Crystals that contain molybdenum and their Fermi velocity, formation energy and mean nearest-neighbour distance

We used SIESTA 5.4.2 with PBE to calculate the Fermi velocity, formation energy and mean nearest-neighbour distance of 11 crystals that contain molybdenum. The table shows the values.

```
crystal             mean Fermi velocity (×10⁵ m/s)  formation energy (eV/atom)  mean nearest-neighbour distance (Å)
NbMoN (P3m1)                                 5.338                      -0.588                                2.138
VMoN2 (P-6m2)                                3.522                      -0.839                                2.113
IrMo (WC type)                               5.622                      -0.214                                2.754
IrMo (R-3m)                                  6.203                      -0.128                                2.761
HfMoN (P3m1)                                 5.517                      -0.896                                2.172
HfMoC (P3m1)                                 2.123                      -0.466                                2.190
Ti2RuMo (P4/mmm)                             4.674                      -0.415                                2.698
TiNbMo2 (Heusler)                            4.855                      -0.097                                2.773
TaMoN2 (P-6m2)                               4.661                      -0.894                                2.215
Zn3Mo (Cu3Au type)                           4.801                      -0.078                                2.715
TaMoCN (P3m1)                                3.608                      -0.555                                2.203
```

Where the mean nearest-neighbour distance is larger, the formation energy is usually higher too. For IrMo (R-3m) and Zn3Mo the order is not as expected. IrMo (R-3m) has a larger mean nearest-neighbour distance (2.761 Å against 2.715 Å) and a lower formation energy (-0.128 eV/atom against -0.078 eV/atom).

A second deviation occurs for HfMoN and VMoN2. Although the mean nearest-neighbour distance of HfMoN is larger (2.172 Å against 2.113 Å), its formation energy is lower (-0.896 eV/atom against -0.839 eV/atom). At 2.773 Å, the mean nearest-neighbour distance of TiNbMo2 is the largest in the set. The mean nearest-neighbour distance of VMoN2 is the smallest, at 2.113 Å.